We look at 13 point defects in crystals that contain selenium in this table. The maximum shift of a host atom, gap between filled and empty levels and outward shift of the neighbours were calculated with PBEsol, using VASP.

```
crystal       crystal structure                                                                       defect  max. shift of a host atom (Å)  gap between filled and empty levels (eV)  mean outward shift of neighbours (Å)
Bi2SeO2                  I4/mmm                                                  O vacancy, cell of 24 atoms                           0.04                                     0.572                                 -0.03
Pb3SeS2                   P-3m1                                           S-on-Se antisite, cell of 36 atoms                           0.06                                     0.195                                 -0.06
Sn2SeS                     R-3m                                                 Sn vacancy, cell of 27 atoms                           0.18                                     0.000                                  0.10
Zn4Cd2Te3Se3               P3m1                                   Zn vacancy (site 2 of 4), cell of 35 atoms                           0.29                                     0.000                                 -0.22
Cd3SeS2                    P3m1                                                 Se vacancy, cell of 23 atoms                           0.52                                     1.091                                 -0.28
Ge2Sb4Te5Se3                  –                            Te vacancy (site 1 of 5), sheet, cell of 27 atoms                           0.26                                     0.260                                 -0.06
Mg3CdTe3Se                 Pmm2                         Te vacancy (next to 1 Cd and 3 Mg), cell of 31 atoms                           1.07                                     1.837                                 -0.34
Hg6Te3Se2S                 P3m1                             S-on-Se antisite (site 2 of 2), cell of 36 atoms                           0.11                                     0.000                                 -0.09
Cd2SeS                    P-4m2  Se-on-S antisite, +1.5% biaxial strain in the (001) plane, cell of 32 atoms                           0.09                                     0.616                                  0.09
W2SeS3                        –                      Se-on-S antisite (site 3 of 3), sheet, cell of 36 atoms                           0.04                                     1.829                                  0.00
Zn2Cd2SeS3                 P3m1                                                 Se vacancy, cell of 31 atoms                           0.73                                     1.318                                 -0.23
Zn2InCuSe4                I-42m                                                 Zn vacancy, cell of 31 atoms                           0.16                                     0.000                                 -0.16
MgPb3Te2Se2                R-3m                                  Pb vacancy (next to 6 Te), cell of 31 atoms                           0.29                                     0.000                                 -0.11
```

The 5 crystals that contain cadmium have a mean maximum shift of a host atom of 0.54 Å. For the others the mean is 0.14 Å. The maximum shift of a host atom and the outward shift of the neighbours mostly move in opposite directions here. Where the maximum shift of a host atom is larger, the outward shift of the neighbours is usually smaller. Take the Sn vacancy in Sn2SeS and the S-on-Se antisite in Pb3SeS2. The maximum shift of a host atom of the Sn vacancy in Sn2SeS is larger, 0.18 Å against 0.06 Å. But its outward shift of the neighbours is larger, 0.10 Å against -0.06 Å. Also look at the Te vacancy in Ge2Sb4Te5Se3 and the Zn vacancy in Zn2InCuSe4. With 0.26 Å, the Te vacancy in Ge2Sb4Te5Se3 has a larger maximum shift of a host atom than the Zn vacancy in Zn2InCuSe4, which has 0.16 Å. The outward shift of the neighbours does not follow. It is -0.06 Å for the Te vacancy in Ge2Sb4Te5Se3 and -0.16 Å for the Zn vacancy in Zn2InCuSe4. So the outward shift of the neighbours of the Te vacancy in Ge2Sb4Te5Se3 is larger.